The longitudinal speed of sound and product of resistivity and mean free path of 10 crystals of two elements are shown below. They were computed with VASP at the PBEsol level.

```
crystal             longitudinal speed of sound (km/s)  resistivity × mean free path (×10⁻¹⁶ Ω m²)
CuRu5 (P-6m2)                                    6.466                                       6.047
CuAg (Pmmn)                                      4.256                                       7.805
Rh2W (Cmcm)                                      5.879                                       9.332
CuIr (P-3m1)                                     4.946                                       6.689
TiMo3 (P4/mmm)                                   6.254                                       6.600
LaPd (Cmcm)                                      3.492                                      12.015
LuPt3 (Cu3Au type)                               4.188                                      10.358
CuRh3 (Cu3Au type)                               5.823                                       4.798
In2Rh (I4/mcm)                                   4.003                                       9.426
SrPd5 (P6/mmm)                                   4.637                                       9.779
```

Of the crystals in the table, CuRu5 has the highest longitudinal speed of sound, at 6.466 km/s. LaPd has the lowest, at 3.492 km/s. The product of resistivity and mean free path and the longitudinal speed of sound tend to move in opposite directions. A larger product of resistivity and mean free path usually goes with a lower longitudinal speed of sound. Rh2W goes against this tendency when set beside CuIr. Its product of resistivity and mean free path is larger (9.332 ×10⁻¹⁶ Ω m² against 6.689 ×10⁻¹⁶ Ω m²). Its longitudinal speed of sound is higher (5.879 km/s against 4.946 km/s).